## Maximum zone-centre phonon frequency without LO shift, Young's modulus and lattice parameter a across a set of crystals of space group Cmm2 that contain oxygen

Below are the maximum zone-centre phonon frequency without LO shift, Young's modulus and lattice parameter a of 10 crystals of space group Cmm2 that contain oxygen. All values come from calculations with SevenNet-l3i5 in SevenNet 0.13.0.

| crystal | max. phonon at Γ, no LO shift (cm⁻¹) | Young's modulus (GPa) | a (Å) |
|---|---|---|---|
| Hf2TaWO8 | 749 | 204.50 | 6.9297 |
| Hf2TiNbO8 | 701 | 217.57 | 6.7942 |
| SiGePb2O8 | 710 | 163.53 | 6.6452 |
| HfGe2SnO8 | 786 | 263.10 | 6.5776 |
| Hf2SiGeO8 | 824 | 295.00 | 6.4817 |
| SiGeSn2O8 | 794 | 284.39 | 6.4757 |
| NbIr2RuO8 | 721 | 191.93 | 6.4595 |
| W2SiGeO8 | 766 | 264.40 | 6.4485 |
| Si2GeSnO8 | 843 | 340.18 | 6.1937 |
| Ba3Ti2SnO9 | 687 | 200.25 | 5.7457 |

In general, a higher maximum zone-centre phonon frequency without LO shift goes with a higher Young's modulus in this table. The tendency does not hold for SiGePb2O8 and Ba3Ti2SnO9. Of the two, SiGePb2O8 has the higher maximum zone-centre phonon frequency without LO shift (710 cm⁻¹ against 687 cm⁻¹), while its Young's modulus is lower: 163.53 GPa against 200.25 GPa. On average, the Young's modulus is 268.43 GPa for the 6 crystals that contain germanium and 203.56 GPa for the rest. At 340.18 GPa, the Young's modulus of Si2GeSnO8 is the highest in the set. That of SiGePb2O8, 163.53 GPa, is the lowest.